Calculations with PBEsol in GPAW 26.7.0 supply the elastic constant C11, transverse speed of sound, volume per atom and elastic constant C44 of 13 crystals with the half-Heusler structure, and these values make up the table below.

| crystal | C11 (GPa) | transverse speed of sound (km/s) | volume per atom (Å³) | C44 (GPa) |
|---|---|---|---|---|
| TiCoBi | 251.7 | 2.5 | 17.5 | 51 |
| TiFeTe | 301.3 | 3.2 | 16.3 | 70 |
| NaZnP | 111.9 | 2.4 | 18.5 | 12 |
| NiSiGe | 182.4 | 2.6 | 14.2 | 51 |
| InNiBi | 145.1 | 1.7 | 21.2 | 22 |
| InNiSn | 161.5 | 2.3 | 19.2 | 41 |
| LiGaGe | 93.5 | 2.9 | 17.8 | 45 |
| YPtBi | 159.8 | 2.0 | 24.4 | 46 |
| NbCoGe | 341.2 | 3.6 | 15.0 | 106 |
| CaMgGe | 97.9 | 3.2 | 25.3 | 25 |
| TaFeSb | 355.3 | 2.9 | 17.0 | 83 |
| ZrPtSn | 227.0 | 2.5 | 21.1 | 76 |
| ZrCoAs | 301.1 | 3.4 | 16.0 | 84 |

A higher elastic constant C44 is generally accompanied by a smaller volume per atom in this table. The tendency does not hold in every case. Compare YPtBi and NaZnP: the former has the higher elastic constant C44 (46 GPa against 12 GPa), but its volume per atom is larger (24.4 Å³ against 18.5 Å³).